Formation energy and band gap across crystals that contain zinc

Using SIESTA 5.4.2 with LDA, the formation energy and band gap were calculated for 10 crystals that contain zinc, and the results are collected below.

| crystal | formation energy (eV/atom) | band gap (eV) |
|---|---|---|
| ZnSO4 (F-43m) | −1.56 | 5.1 |
| Mg2ZnC3N6 (C2/m) | −0.68 | 2.7 |
| Zn2Cd4Te5S (P1) | −0.33 | 0.8 |
| Zn5HgTe6 (P3m1) | −0.22 | 0.7 |
| ZnHgS2 (P6_3mc) | −0.51 | 0.5 |
| TiZnGaIr (F-43m) | −0.54 | 0.4 |
| MnZnCdSe3 (Imm2) | −0.35 | 0.3 |
| ZnIr (CsCl type) | −0.18 | 0.0 |
| ZnAg (P4/mmm) | −0.07 | 0.0 |
| ZnSnAs2 (I-42d) | −0.09 | 0.0 |

The formation energy ranges from −1.56 eV/atom for ZnSO4 to −0.07 eV/atom for ZnAg. A larger band gap is, for the most part, accompanied by a lower formation energy. The tendency does not hold for Zn2Cd4Te5S compared with TiZnGaIr. Although the band gap of Zn2Cd4Te5S is larger, 0.8 eV as opposed to 0.4 eV, its formation energy of −0.33 eV/atom is higher than the −0.54 eV/atom of TiZnGaIr. A mean formation energy of −0.80 eV/atom is found for the 3 entries that contain sulfur, as against −0.30 eV/atom for the others.

Band gaps calculated with LDA are usually smaller than measured values.